### Table of lattice parameter a and formation energy for crystals with the antifluorite structure

Consider 9 crystals with the antifluorite structure. For each of them, lattice parameter a and formation energy were calculated with PET-OMAD-S, using UPET 0.3.1, and the results are collected in the table.

```
crystal  a (Å)  formation energy (eV/atom)
Ge2Sn    6.690                      0.3533
Mg2C     5.429                      0.2412
Cu2Te    6.074                      0.1601
Mg2Si    6.322                     -0.1626
Ga2Au    6.081                     -0.2407
In2Au    6.539                     -0.2415
Al2Au    6.005                     -0.4409
Al2Pd    5.890                     -0.6003
Rb2S     7.673                     -1.0377
```

Reading down the column, Ge2Sn has the highest formation energy, 0.3533 eV/atom, and Rb2S the lowest, -1.0377 eV/atom. For this set, knowing formation energy tells us little about lattice parameter a. Consider the series Al2Au -0.4409 eV/atom, Ga2Au -0.2407 eV/atom, In2Au -0.2415 eV/atom. One element moves down its group at each step, yet the formation energy does not change in one direction throughout.